**Density of states near the Fermi level and formation energy in crystals of space group P6/mmm**

Below are density of states near the Fermi level and formation energy for 11 crystals of space group P6/mmm. The values come from optB86b-vdW calculations run in VASP 6.6.1.

| crystal | DOS within 0.2 eV of the Fermi level (states/eV per atom) | formation energy (eV/atom) |
|---|---|---|
| Si2Sn | 0.577 | 0.4060 |
| LaIr3Pb2 | 0.549 | 0.0248 |
| NbGa2 | 0.520 | -0.1287 |
| SrGa2Ag3 | 0.486 | -0.2500 |
| SrGa2Au3 | 0.447 | -0.4703 |
| SrPt6B2 | 0.280 | -0.5132 |
| CaPt6B2 | 0.292 | -0.5406 |
| YPt6B2 | 0.291 | -0.6502 |
| LaIr3Ge2 | 0.345 | -0.6635 |
| NbB2 | 0.354 | -0.7509 |
| SrGa2Pt3 | 0.260 | -0.8651 |

Crystals with a higher density of states near the Fermi level mostly have a higher formation energy as well. Against the trend, NbB2 has a higher density of states near the Fermi level than SrPt6B2, 0.354 states/eV per atom against 0.280 states/eV per atom, and a formation energy that is lower, -0.7509 eV/atom against -0.5132 eV/atom. Of the crystals listed, 4 contain platinum. For them the formation energy averages -0.6423 eV/atom. The remaining crystals average -0.2618 eV/atom.